Calculated with PBE in VASP 6.6.1: formation energy and mean nearest-neighbour distance for 12 crystals that contain antimony.

```
crystal     structure  formation energy (eV/atom)  mean nearest-neighbour distance (Å)
In5Bi2Sb3         R3m                      −0.066                                 2.90
Al3Ga3SbP5       P3m1                      −0.397                                 2.41
CdSnSbP           R3m                      −0.054                                 2.62
In5BiSb4        I-4m2                      −0.095                                 2.89
Ti4Al2BiSb       Pmmm                      −0.182                                 2.85
CsK3Cd4Sb4       P2/m                      −0.395                                 3.16
Al4Sb3As         P3m1                      −0.212                                 2.61
Ta2NbSb          Ama2                      −0.157                                 2.72
GeSb2Te3Se       Imm2                      −0.058                                 2.80
GaIn3Au3Sb        R3m                      −0.105                                 2.84
NaSbO3           Pnma                      −1.555                                 2.07
Al3InSb3N         R3m                      −0.083                                 2.29
```

CdSnSbP has the highest formation energy at −0.054 eV/atom. NaSbO3 has the lowest formation energy at −1.555 eV/atom. Mean nearest-neighbour distance and formation energy are not clearly related here.